**Table of minimum optical phonon frequency and maximum zone-centre phonon frequency without LO shift for crystals of space group Pa-3**

Calculations with PET-OMAD-S in UPET 0.3.1 gave the minimum optical phonon frequency and maximum zone-centre phonon frequency without LO shift of 13 crystals of space group Pa-3, which are collected in this table. The mean atomic mass in the table was not a result of the calculations but followed from the formula.

```
crystal	min. optical phonon at Γ (cm⁻¹)	max. phonon at Γ, no LO shift (cm⁻¹)	mean atomic mass (u)
NiP2	147.77	470	40
OsSe2	111.59	266	116
NiSe2	96.04	220	72
NiAs2	95.37	272	70
FeTe2	94.32	251	104
PdAs2	92.47	258	85
PdS2	87.57	426	57
RhSe2	85.29	220	87
GaP	84.91	363	50
CuSe2	70.89	243	74
PdSb2	65.91	193	117
GaSb	51.12	199	96
PdTe2	51.10	170	121
```

No crystal in the table had a maximum zone-centre phonon frequency without LO shift above that of NiP2, which was 470 cm⁻¹, or below that of PdTe2, which was 170 cm⁻¹. Crystals with a higher mean atomic mass mostly had a lower maximum zone-centre phonon frequency without LO shift. One counterexample was OsSe2, whose mean atomic mass of 116 u was higher than that of NiSe2, at 72 u. Its maximum zone-centre phonon frequency without LO shift, 266 cm⁻¹, was nevertheless higher than the 220 cm⁻¹ found for NiSe2.